**Calculated distance to the site's neighbours and change in volume per atom for boron-doped crystals**

The table below lists the distance to the site's neighbours and change in volume per atom of 10 boron-doped crystals, all calculated with PET-OMat-S in UPET.

| crystal | crystal structure | defect | mean distance to neighbours (Å) | change in volume (%) |
|---|---|---|---|---|
| Si7Ge | R-3m | B-doped, cell of 32 atoms | 2.237 | −2.15 |
| SiGe6Sn | P3m1 | B-doped, cell of 32 atoms | 2.214 | −2.82 |
| Si3Ge5 | R3m | B-doped, cell of 32 atoms | 2.175 | −2.64 |
| Si5C | I-4m2 | B-doped, cell of 30 atoms | 2.128 | 1.02 |
| CrN | I4/mmm | B-doped, cell of 32 atoms | 2.064 | 0.58 |
| ZnAlPS | R3m | B-doped, cell of 64 atoms | 2.031 | −1.39 |
| Si4PbC5 | P3m1 | B-doped, cell of 30 atoms | 1.980 | 1.47 |
| Si3GeO8 | P2/m | B-doped, cell of 48 atoms | 1.949 | 1.18 |
| CN | Pnnm | B-doped, cell of 32 atoms | 1.531 | 0.86 |
| CaC2 | C2/m | B-doped, cell of 24 atoms | 1.381 | 1.30 |

Among these crystals, B-doped CaC2 has the smallest distance to the site's neighbours, 1.381 Å, while B-doped Si7Ge has the largest distance to the site's neighbours, 2.237 Å. If you compare two crystals from the table, the one with the larger change in volume per atom usually has the smaller distance to the site's neighbours. Compare B-doped Si5C with B-doped ZnAlPS. Although B-doped Si5C has a larger change in volume per atom (1.02 % versus −1.39 %), its distance to the site's neighbours is larger (2.128 Å versus 2.031 Å). The 6 crystals that contain silicon have a mean distance to the site's neighbours of 2.114 Å, the others one of 1.752 Å.